**Computed elastic constant C44, minimum optical phonon frequency, mean nearest-neighbour distance and transverse speed of sound for a set of crystals of space group P6_3/mmc**

This table contains calculated elastic constant C44, minimum optical phonon frequency, mean nearest-neighbour distance and transverse speed of sound for 15 crystals of space group P6_3/mmc. Method: PBEsol. Code: unnamed code.

```json
[
  {"crystal": "CdWN2", "C44 (GPa)": 26.8, "min. optical phonon at Γ (cm⁻¹)": 30, "mean nearest-neighbour distance (Å)": 2.1896, "transverse speed of sound (km/s)": 2.5},
  {"crystal": "ScInS2", "C44 (GPa)": 30.2, "min. optical phonon at Γ (cm⁻¹)": 37, "mean nearest-neighbour distance (Å)": 2.6938, "transverse speed of sound (km/s)": 2.8},
  {"crystal": "ThHg2", "C44 (GPa)": 47.2, "min. optical phonon at Γ (cm⁻¹)": 58, "mean nearest-neighbour distance (Å)": 2.9651, "transverse speed of sound (km/s)": 1.6},
  {"crystal": "YGaPt2", "C44 (GPa)": 55.8, "min. optical phonon at Γ (cm⁻¹)": 63, "mean nearest-neighbour distance (Å)": 2.6868, "transverse speed of sound (km/s)": 2.0},
  {"crystal": "Zr2RuC", "C44 (GPa)": 60.9, "min. optical phonon at Γ (cm⁻¹)": 55, "mean nearest-neighbour distance (Å)": 2.4093, "transverse speed of sound (km/s)": 3.2},
  {"crystal": "BaTiO3", "C44 (GPa)": 65.3, "min. optical phonon at Γ (cm⁻¹)": -95, "mean nearest-neighbour distance (Å)": 2.1267, "transverse speed of sound (km/s)": 3.7},
  {"crystal": "Al3Co", "C44 (GPa)": 66.3, "min. optical phonon at Γ (cm⁻¹)": 122, "mean nearest-neighbour distance (Å)": 2.4124, "transverse speed of sound (km/s)": 4.1},
  {"crystal": "Ti2InB", "C44 (GPa)": 68.3, "min. optical phonon at Γ (cm⁻¹)": 63, "mean nearest-neighbour distance (Å)": 2.3968, "transverse speed of sound (km/s)": 3.5},
  {"crystal": "Ti3InN2", "C44 (GPa)": 119.4, "min. optical phonon at Γ (cm⁻¹)": 62, "mean nearest-neighbour distance (Å)": 2.2127, "transverse speed of sound (km/s)": 4.3},
  {"crystal": "Ti3GaN2", "C44 (GPa)": 142.3, "min. optical phonon at Γ (cm⁻¹)": 83, "mean nearest-neighbour distance (Å)": 2.1761, "transverse speed of sound (km/s)": 4.8},
  {"crystal": "Ti3AlN2", "C44 (GPa)": 145.3, "min. optical phonon at Γ (cm⁻¹)": 84, "mean nearest-neighbour distance (Å)": 2.1855, "transverse speed of sound (km/s)": 5.3},
  {"crystal": "V2AlN", "C44 (GPa)": 152.8, "min. optical phonon at Γ (cm⁻¹)": 105, "mean nearest-neighbour distance (Å)": 2.1593, "transverse speed of sound (km/s)": 5.2},
  {"crystal": "OsB2", "C44 (GPa)": 226.5, "min. optical phonon at Γ (cm⁻¹)": 132, "mean nearest-neighbour distance (Å)": 1.9706, "transverse speed of sound (km/s)": 3.9},
  {"crystal": "Ta4SiC3", "C44 (GPa)": 235.5, "min. optical phonon at Γ (cm⁻¹)": 52, "mean nearest-neighbour distance (Å)": 2.2503, "transverse speed of sound (km/s)": 3.5},
  {"crystal": "TaB2", "C44 (GPa)": 263.2, "min. optical phonon at Γ (cm⁻¹)": 92, "mean nearest-neighbour distance (Å)": 1.9513, "transverse speed of sound (km/s)": 4.6}
]
```

Crystals with a higher elastic constant C44 tend to have a higher transverse speed of sound. The trend does not hold for Ta4SiC3 relative to Ti3InN2: elastic constant C44 235.5 GPa against 119.4 GPa, transverse speed of sound 3.5 km/s against 4.3 km/s. The crystal with the higher elastic constant C44 thus has the lower transverse speed of sound.

For the 3 members that contain boron, the mean elastic constant C44 is 186.0 GPa. For all other members it is 95.7 GPa. In the series Ti3AlN2 145.3 GPa, Ti3GaN2 142.3 GPa, Ti3InN2 119.4 GPa, only one element changes, descending its group, and the elastic constant C44 falls at every step. The table reports imaginary phonon frequencies as negative values. A structure with at least one imaginary frequency is not stable in this form.